# Elastic constant C13, bulk modulus, density and elastic constant C33 of crystals of space group I4/mcm

Here are elastic constant C13, bulk modulus, density and elastic constant C33 of 15 crystals of space group I4/mcm. Every number comes from a PBEsol calculation in the unnamed code.

| crystal | C13 (GPa) | bulk modulus (GPa) | density (g/cm³) | C33 (GPa) |
|---|---|---|---|---|
| Na2Zn | 9 | 18 | 2.4 | 59 |
| CsInS2 | 7 | 24 | 4.4 | 97 |
| RbInS2 | 8 | 25 | 4.1 | 92 |
| KInS2 | 8 | 26 | 3.7 | 97 |
| Ba3AlO5 | 61 | 78 | 5.8 | 142 |
| Th2Cu | 58 | 82 | 12.0 | 116 |
| Th2Pd | 65 | 93 | 12.4 | 119 |
| Al5Co | 72 | 108 | 3.5 | 228 |
| Ti5AlSb2 | 62 | 127 | 6.1 | 220 |
| SrB2C2 | 25 | 134 | 3.8 | 153 |
| RuGe2 | 108 | 172 | 8.9 | 304 |
| SrTiO3 | 119 | 182 | 5.2 | 344 |
| Nb2Ni | 146 | 208 | 8.9 | 333 |
| VMo4Si2Ge | 146 | 240 | 8.3 | 402 |
| Mn2P | 199 | 267 | 7.4 | 302 |

Crystals with a higher bulk modulus tend to have a higher elastic constant C33 as well, though not without exceptions. Mn2P goes against this: its bulk modulus is higher than that of SrTiO3 (267 GPa against 182 GPa), yet its elastic constant C33 is lower (302 GPa against 344 GPa). Of all entries, Mn2P has the highest bulk modulus, at 267 GPa. Na2Zn has the lowest, at 18 GPa. 3 of the crystals contain indium. Their mean bulk modulus is 25 GPa, compared with 142 GPa for the rest.